Using Quantum ESPRESSO 7.5 with PBE, the density, mean nearest-neighbour distance and band gap were calculated for 10 crystals that contain sulfur, and the results are gathered in the table. Unlike the other columns, the mean atomic mass comes from the formula alone rather than from the calculations. It is common for PBE to underestimate band gaps compared with measurement. With PBE, volumes are usually a little too large, and the densities a little too low as a result.

<table>
<tr><th>crystal</th><th>mean atomic mass (u)</th><th>density (g/cm³)</th><th>mean nearest-neighbour distance (Å)</th><th>band gap (eV)</th></tr>
<tr><td>AgBS2 (R3m)</td><td>45.7</td><td>4.533</td><td>2.0154</td><td>0.54</td></tr>
<tr><td>K2Al2SO3 (R-3m)</td><td>26.5</td><td>2.189</td><td>2.2075</td><td>2.90</td></tr>
<tr><td>CuSeS (Pca2_1)</td><td>58.2</td><td>5.378</td><td>2.2847</td><td>0.00</td></tr>
<tr><td>WS2 (Fd-3m)</td><td>82.7</td><td>7.720</td><td>2.4350</td><td>0.00</td></tr>
<tr><td>Mg3CdS4 (P3m1)</td><td>39.2</td><td>2.732</td><td>2.4783</td><td>2.24</td></tr>
<tr><td>TiCuS2 (P-3m1)</td><td>43.9</td><td>4.747</td><td>2.4853</td><td>0.00</td></tr>
<tr><td>ScTaPb2S6 (C2/m)</td><td>83.3</td><td>5.979</td><td>2.5548</td><td>0.70</td></tr>
<tr><td>Cd6PbS7 (R3m)</td><td>79.0</td><td>4.791</td><td>2.5890</td><td>1.07</td></tr>
<tr><td>ZnHgS2 (R-3m)</td><td>82.5</td><td>7.184</td><td>2.6235</td><td>0.00</td></tr>
<tr><td>Cs2S3 (Cmc2_1)</td><td>72.4</td><td>3.272</td><td>2.6416</td><td>1.36</td></tr>
</table>

Broadly, crystals with a higher mean atomic mass also tend to have a higher density. Not every crystal follows this pattern. Compare Cs2S3 and TiCuS2, whose mean atomic mass values are 72.4 u and 43.9 u, respectively. Although the mean atomic mass of Cs2S3 is higher, its density (3.272 g/cm³) is lower than that of TiCuS2 (4.747 g/cm³). Density is mean atomic mass divided by volume per atom, so Cs2S3 can be less dense than TiCuS2 despite its heavier atoms. Those atoms simply take up more room, at 36.7 Å³ per atom compared with 15.3 Å³. Of all entries, WS2 shows the highest density, 7.720 g/cm³, and K2Al2SO3 the lowest, 2.189 g/cm³.